**Distance to the site's neighbours and density of states near the Fermi level for a set of point defects in crystals that contain aluminium**

For 11 point defects in crystals that contain aluminium, we calculated the distance to the site's neighbours and density of states near the Fermi level with PBEsol in the unnamed code, and the results are collected in the table below.

| crystal | crystal structure | defect | mean distance to neighbours (Å) | DOS within 0.4 eV of the Fermi level (states/eV per atom) |
|---|---|---|---|---|
| Nb4Al3 | P6/mmm | Zn-doped, cell of 28 atoms | 2.788 | 0.789 |
| Al2NiO4 | spinel | Zn-doped, cell of 28 atoms | 1.945 | 0.338 |
| Al2CuRu | P4/mmm | Si-doped, cell of 32 atoms | 2.721 | 0.298 |
| TiAl2 | I4_1/amd | Hg-doped, cell of 24 atoms | 2.838 | 0.467 |
| Mn6AlCuC2 | P4/mmm | Ti-doped, cell of 40 atoms | 2.019 | 0.858 |
| AlIn2AsN2 | Pm | Cd-doped, cell of 24 atoms | 2.309 | 0.086 |
| Al2CuO4 | spinel | Ag-doped, cell of 28 atoms | 2.088 | 0.497 |
| AlCo2Si2 | P-3m1 | Pt-doped, cell of 30 atoms | 2.561 | 0.290 |
| AlPt3 | P4/mbm | Au-doped, cell of 32 atoms | 2.833 | 0.495 |
| AlInFe6C2 | Fm-3m | 8.33% Hf | 2.111 | 0.981 |
| TaAlCo2 | Heusler | Ir-doped, cell of 32 atoms | 2.616 | 0.596 |

Of all entries, Hg-doped TiAl2 has the largest distance to the site's neighbours (2.838 Å) and Zn-doped Al2NiO4 the smallest (1.945 Å). Comparing the density of states near the Fermi level with the distance to the site's neighbours across the table reveals no clear trend. The density of states near the Fermi level hardly distinguishes Ag-doped Al2CuO4 (0.497 states/eV per atom) from Au-doped AlPt3 (0.495 states/eV per atom), but the distance to the site's neighbours does, at 2.088 Å and 2.833 Å.